Densities of crystals of space group P3_121

Calculations with PBE+D3(BJ), run in VASP, gave the densities of 6 crystals of space group P3_121, which are listed in the table. The column for mean atomic mass was filled in from the formulas, not from the calculations.

```
crystal  density (g/cm³)  mean atomic mass (u)
HgO                10.62                   108
SiO2                2.63                    20
Te                  6.62                   128
SeS3                3.01                    44
S                   2.23                    32
Se                  5.37                    79
```

The highest density in the table was found for HgO (10.62 g/cm³), the lowest density for S (2.23 g/cm³). The mean atomic mass and the density mostly rose together: crystals with a higher mean atomic mass generally showed a higher density. Te did not follow this tendency. Its mean atomic mass was higher than that of HgO (128 u against 108 u), yet its density was lower, at 6.62 g/cm³ against 10.62 g/cm³. Since density is mean atomic mass over volume per atom, the larger volume per atom of Te (32.0 Å³, compared with 16.9 Å³ for HgO) made it the less dense of the two despite its heavier atoms.